## Table of densities of states near the Fermi level for crystals of space group R-3m

For 9 crystals of space group R-3m I calculated the densities of states near the Fermi level with LDA, using SIESTA, and collected the results below. Before these calculations, the structures had been relaxed with r2SCAN. The mean atomic mass column isn't a calculated result. It follows directly from the formula.

| crystal | DOS within 0.2 eV of the Fermi level (states/eV per atom) | mean atomic mass (u) |
|---|---|---|
| CdSn2As2 | 0.287 | 99.9 |
| Ti4VN5 | 0.460 | 31.2 |
| Bi2Se3 | 0.266 | 131.0 |
| Nb3Sb2 | 0.692 | 104.4 |
| Zr3Hf2CN4 | 0.297 | 69.9 |
| Bi2S3 | 0.241 | 102.8 |
| CaCu4As2 | 0.200 | 63.4 |
| ZrNbC2 | 0.303 | 52.0 |
| Zr2AlRh4Pb | 0.617 | 103.5 |

Sorting by density of states near the Fermi level tells little about mean atomic mass. The two look unrelated in this set. Of all the crystals here, CaCu4As2 has the lowest density of states near the Fermi level, 0.200 states/eV per atom, and Nb3Sb2 the highest, 0.692 states/eV per atom.